Calculated with WC in Quantum ESPRESSO: electron affinity, ionisation energy and minimum direct gap for 9 films with (100) faces. The input structures are PBE relaxed structures.

```
crystal	crystal structure	film	electron affinity (eV)	ionisation energy (eV)	minimum direct gap (eV)
In2AsP(100)	Pmn2_1	6.4 Å	4.50	5.073	0.6
Zr3Hf2O10(100)	–	9 Å, Hf at the surface	2.00	5.095	3.3
ZrO2(100)	–	9 Å, Zr at the surface	2.19	5.093	3.1
Zr3Ti2O10(100)	–	9 Å, Ti at the surface	4.33	6.016	1.7
GeO2(100)	rutile	8.9 Å	6.50	8.372	1.9
Zr3Sn2O10(100)	–	9 Å, Sn at the surface	5.23	5.806	0.8
Cd2HgTe3(100)	I-4m2	7.1 Å	4.08	5.180	1.1
Pb2SeS(100)	Pmmn	8.6 Å	3.50	4.713	1.3
TiSiO4(100)	Cmmm	9.4 Å	6.82	7.484	0.7
```

Crystals with a higher ionisation energy mostly have a larger electron affinity, with some exceptions. Zr3Hf2O10(100) and In2AsP(100) go against this: Zr3Hf2O10(100) has the higher ionisation energy (5.095 eV against 5.073 eV) but the smaller electron affinity (2.00 eV against 4.50 eV).

For In2AsP(100) and ZrO2(100), ionisation energy nearly matches (5.073 eV vs 5.093 eV), but electron affinity does not (4.50 eV vs 2.19 eV). The highest ionisation energy belongs to GeO2(100) (8.372 eV), the lowest ionisation energy to Pb2SeS(100) (4.713 eV). For the 6 crystals that contain oxygen, mean ionisation energy is 6.311 eV. For all others it is 4.989 eV.